**Crystals that contain sodium: calculated density and volume per atom**

The density and volume per atom given here for 9 crystals that contain sodium were obtained by calculation, with PBE as the method and VASP 6.6.1 as the code. The mean atomic mass is taken from the chemical formula and does not depend on the calculations.

```
crystal              density (g/cm³)  mean atomic mass (u)  volume per atom (Å³)
RbNa (P4/mmm)                    1.5                    54                  61.8
Na4Y3N (Pm-3m)                   3.1                    47                  25.2
Na4AlO (P4/mcc)                  1.8                    22                  20.9
NaS3 (Fm-3m)                     2.7                    30                  18.3
BaNaF (P6_3/mmc)                 3.6                    60                  27.2
NaSc2 (P6/mmm)                   2.3                    38                  27.0
NaY (Pmma)                       2.8                    56                  33.7
NaIn2 (cubic Laves)              4.8                    84                  29.0
NaP2 (C2/m)                      2.3                    28                  20.8
```

Among all entries, RbNa shows the largest volume per atom and NaS3 the smallest volume per atom, with values of 61.8 Å³ and 18.3 Å³ respectively. In general, a larger volume per atom goes along with a higher mean atomic mass in these crystals, with some exceptions. One exception is RbNa compared with BaNaF. Although the volume per atom of RbNa is larger, at 61.8 Å³ against 27.2 Å³, its mean atomic mass of 54 u is lower than the 60 u of BaNaF. Likewise, Na4AlO has a larger volume per atom than NaS3 (20.9 Å³ against 18.3 Å³), and still the mean atomic mass of Na4AlO is lower, with 22 u compared with 30 u.